## Computed mean nearest-neighbour distance and band gap of sheets that contain chlorine

The following table covers 8 sheets that contain chlorine and gives their mean nearest-neighbour distance and band gap as calculated with r2SCAN+D3(BJ) in VASP.

```json
[
  {"crystal": "Cd2I3Cl", "form": "2 layers", "mean nearest-neighbour distance (Å)": 2.8712, "band gap (eV)": 2.5},
  {"crystal": "YCl", "form": "3 layers", "mean nearest-neighbour distance (Å)": 2.7644, "band gap (eV)": 0.0},
  {"crystal": "AgBiPCl", "form": "3 layers", "mean nearest-neighbour distance (Å)": 2.6647, "band gap (eV)": 0.0},
  {"crystal": "Mg3ICl5", "form": "2 layers", "mean nearest-neighbour distance (Å)": 2.5355, "band gap (eV)": 5.7},
  {"crystal": "TiCl3", "form": "2 layers", "mean nearest-neighbour distance (Å)": 2.4169, "band gap (eV)": 0.6},
  {"crystal": "ScAlCl6", "form": "single layer", "mean nearest-neighbour distance (Å)": 2.3485, "band gap (eV)": 4.4},
  {"crystal": "AlCl3", "form": "2 layers", "mean nearest-neighbour distance (Å)": 2.3176, "band gap (eV)": 6.1},
  {"crystal": "BeCl2", "form": "2 layers", "mean nearest-neighbour distance (Å)": 2.2523, "band gap (eV)": 6.5}
]
```

- A larger band gap usually goes with a smaller mean nearest-neighbour distance in this set.
- One exception is Cd2I3Cl compared with AgBiPCl. Its band gap is larger (2.5 eV against 0.0 eV), while its mean nearest-neighbour distance is larger (2.8712 Å against 2.6647 Å).
- Cd2I3Cl tops the table in mean nearest-neighbour distance with 2.8712 Å. BeCl2 sits at the bottom with 2.2523 Å.